For 7 crystals of space group I-4m2, formation energy and mean nearest-neighbour distance were calculated with SevenNet-0 in SevenNet and are tabulated below.

```
crystal       formation energy (eV/atom)  mean nearest-neighbour distance (Å)
TaAlSi2O8                          -2.73                                 1.69
ZrTi2GeO8                          -2.52                                 1.85
Zr2SiSnO8                          -2.68                                 1.86
TiSnO4                             -2.31                                 2.00
HfNiPtSi2                          -0.77                                 2.44
GeBiSbS4                           -0.17                                 2.73
CsRbSnBr4Cl2                       -1.44                                 2.86
```

Extremes of formation energy: GeBiSbS4 at -0.17 eV/atom and TaAlSi2O8 at -2.73 eV/atom. Where the formation energy is higher, the mean nearest-neighbour distance is usually larger too. The trend does not hold for ZrTi2GeO8 and Zr2SiSnO8: with a higher formation energy (-2.52 eV/atom against -2.68 eV/atom), ZrTi2GeO8 has a smaller mean nearest-neighbour distance (1.85 Å against 1.86 Å). The 4 crystals that contain oxygen have a mean formation energy of -2.56 eV/atom, against -0.79 eV/atom for the rest.